### Formation energy and density of states near the Fermi level of crystals of space group Amm2 that contain germanium

The following table contains calculated formation energy and density of states near the Fermi level for 16 crystals of space group Amm2 that contain germanium. All calculations used PBE and were run in CP2K.

<table>
<tr><th>crystal</th><th>formation energy (eV/atom)</th><th>DOS within 0.2 eV of the Fermi level (states/eV per atom)</th></tr>
<tr><td>Ti2TaPd3Ge3</td><td>−0.5499</td><td>0.512</td></tr>
<tr><td>HfTiGe2</td><td>−0.4459</td><td>0.457</td></tr>
<tr><td>Nb3CoPd2Ge3</td><td>−0.3834</td><td>0.818</td></tr>
<tr><td>VMoSi3Ge</td><td>−0.3603</td><td>0.370</td></tr>
<tr><td>NiPdGe</td><td>−0.3549</td><td>0.280</td></tr>
<tr><td>ZrMoSi3Ge</td><td>−0.3300</td><td>0.393</td></tr>
<tr><td>Ti5NiGeSn</td><td>−0.3115</td><td>1.058</td></tr>
<tr><td>NbWSi3Ge</td><td>−0.2935</td><td>0.262</td></tr>
<tr><td>TiNbGe4</td><td>−0.2729</td><td>0.553</td></tr>
<tr><td>VWSi3Ge</td><td>−0.2665</td><td>0.338</td></tr>
<tr><td>TiTaGe2</td><td>−0.2646</td><td>0.481</td></tr>
<tr><td>TaWSi3Ge</td><td>−0.2591</td><td>0.244</td></tr>
<tr><td>WMoSi2Ge2</td><td>−0.1507</td><td>0.159</td></tr>
<tr><td>Au4GePbP4</td><td>−0.0957</td><td>0.319</td></tr>
<tr><td>Al3GeB5</td><td>0.2637</td><td>0.194</td></tr>
<tr><td>Ge7C</td><td>0.3344</td><td>0.130</td></tr>
</table>

The values of density of states near the Fermi level span the interval between 0.130 states/eV per atom, for Ge7C, and 1.058 states/eV per atom, for Ti5NiGeSn. On the whole, the density of states near the Fermi level tends to be lower where the formation energy is higher.

TiTaGe2 and NiPdGe provide a counterexample. The formation energy of TiTaGe2 is higher (−0.2646 eV/atom against −0.3549 eV/atom), but the density of states near the Fermi level of TiTaGe2 is higher (0.481 states/eV per atom against 0.280 states/eV per atom). Ti5NiGeSn and HfTiGe2 also run counter to the trend: although the formation energy of Ti5NiGeSn is higher (−0.3115 eV/atom compared with −0.4459 eV/atom), its density of states near the Fermi level, at 1.058 states/eV per atom, is higher than that of HfTiGe2, at 0.457 states/eV per atom.